### Bulk modulus and shear modulus for crystals that contain mercury

Below are 9 crystals that contain mercury with their bulk modulus and shear modulus. Each value was computed in UPET 0.3.1 at the PET-MAD-S 1.6+D3(BJ) level.

<table>
<tr><th>crystal</th><th>bulk modulus (GPa)</th><th>shear modulus (GPa)</th></tr>
<tr><td>Hg2TeS (P3m1)</td><td>46.83</td><td>13.11</td></tr>
<tr><td>Hg4TeSe3 (P-43m)</td><td>46.21</td><td>11.79</td></tr>
<tr><td>Zn5Hg2Te6Se (Imm2)</td><td>47.76</td><td>20.58</td></tr>
<tr><td>Ga2HgS4 (Ama2)</td><td>44.67</td><td>19.85</td></tr>
<tr><td>Zn4HgTe5 (Imm2)</td><td>47.60</td><td>21.33</td></tr>
<tr><td>Zn2CdHgS4 (R3m)</td><td>66.55</td><td>20.05</td></tr>
<tr><td>Zn2CdHgSe4 (R3m)</td><td>55.05</td><td>19.58</td></tr>
<tr><td>Mg2Cd3HgTe6 (C2)</td><td>39.27</td><td>11.37</td></tr>
<tr><td>Be3HgSe2S2 (Pmm2)</td><td>78.32</td><td>39.38</td></tr>
</table>

In most cases, where the bulk modulus is higher, the shear modulus is higher. Compare Hg2TeS and Ga2HgS4. Hg2TeS has the higher bulk modulus, 46.83 GPa against 44.67 GPa. Its shear modulus, 13.11 GPa, is still lower than the 19.85 GPa of Ga2HgS4. The shear modulus spans from 11.37 GPa for Mg2Cd3HgTe6 to 39.38 GPa for Be3HgSe2S2.